### Crystals with the zinc-blende structure, volume per atom and density

For 9 crystals with the zinc-blende structure, volume per atom and density were calculated with PBE in VASP 6.6.1, and the table gives the results. The mean atomic masses are fixed by the formulas and were not calculated.

```
crystal  volume per atom (Å³)  density (g/cm³)  mean atomic mass (u)
ReBi                     30.2            10.88                197.59
TaSn                     31.4             7.92                149.83
GaBi                     33.6             6.89                139.35
IrS                      18.4            10.12                112.14
PbC                      19.1             9.55                109.61
CeC                      20.7             6.10                 76.07
BeMo                     15.9             5.49                 52.48
VSi                      21.1             3.10                 39.51
BeS                      14.5             2.35                 20.54
```

Where the volume per atom is larger, the mean atomic mass is mostly higher too. VSi and IrS go against this tendency. The volume per atom of VSi is 21.1 Å³ and that of IrS is 18.4 Å³, but the mean atomic mass of VSi, 39.51 u, is lower than that of IrS, 112.14 u.